### Calculated densities of crystals that contain antimony

The following table gathers calculated densities for 9 crystals that contain antimony. The calculations were performed in VASP at the PBE level. It should be borne in mind that the mean atomic mass follows from the formula rather than from the calculations.

| crystal | density (g/cm³) | mean atomic mass (u) |
|---|---|---|
| RbSbS3 (cubic perovskite) | 3.275 | 61 |
| AlIn3Sb2 (R-3m) | 3.784 | 102 |
| Al3BSb2 (Cmmm) | 4.290 | 56 |
| Al3Ga2Sb5 (Cm) | 4.559 | 83 |
| Ga4Sb3P (Amm2) | 5.082 | 84 |
| Ga3BSb2 (P-4m2) | 5.532 | 77 |
| CuSb2 (CdI2 type) | 7.326 | 102 |
| AuSbAs4 (F-43m) | 8.009 | 103 |
| TiHg3Sb2 (P-3m1) | 9.128 | 149 |

No crystal in the table exceeds TiHg3Sb2 in density (9.128 g/cm³), and none falls below RbSbS3 (3.275 g/cm³). In most cases, the crystal with the higher density of a given pair is also the one with the higher mean atomic mass. Compare Ga3BSb2 with AlIn3Sb2: the density is higher for Ga3BSb2 (5.532 g/cm³, against 3.784 g/cm³), whereas the mean atomic mass is lower (77 u, against 102 u). Why should AlIn3Sb2 be less dense than Ga3BSb2 when its atoms are heavier? The answer is the volume per atom, 45.0 Å³ for AlIn3Sb2 as against 23.2 Å³, which more than offsets the greater mass. A mean density of 4.211 g/cm³ is found for the 3 crystals that contain aluminium, and one of 6.392 g/cm³ for the remaining crystals.